So far, 8 crystals of space group R3 have been calculated with r2SCAN in the unnamed code, and their formation energy and longitudinal speed of sound are listed in the table.

```
crystal    formation energy (eV/atom)  longitudinal speed of sound (km/s)
MgZnSn2O6                     −2.0160                               6.434
ScGaIn2O6                     −2.3661                               6.840
ScGa5N6                       −0.8282                               7.372
MgZnGe2O6                     −2.0522                               7.398
Sc3InO6                       −3.3232                               7.847
Si13Sn                         0.0350                               8.039
MgZnSi2O6                     −2.6707                               8.887
Si13C                          0.0535                               9.266
```

Ranked by longitudinal speed of sound, Si13C stands at the top with 9.266 km/s and MgZnSn2O6 at the bottom with 6.434 km/s. As far as this table goes, knowing the longitudinal speed of sound says little about the formation energy. With one element moving down its group, the longitudinal speed of sound falls throughout: MgZnSi2O6 8.887 km/s, MgZnGe2O6 7.398 km/s, MgZnSn2O6 6.434 km/s.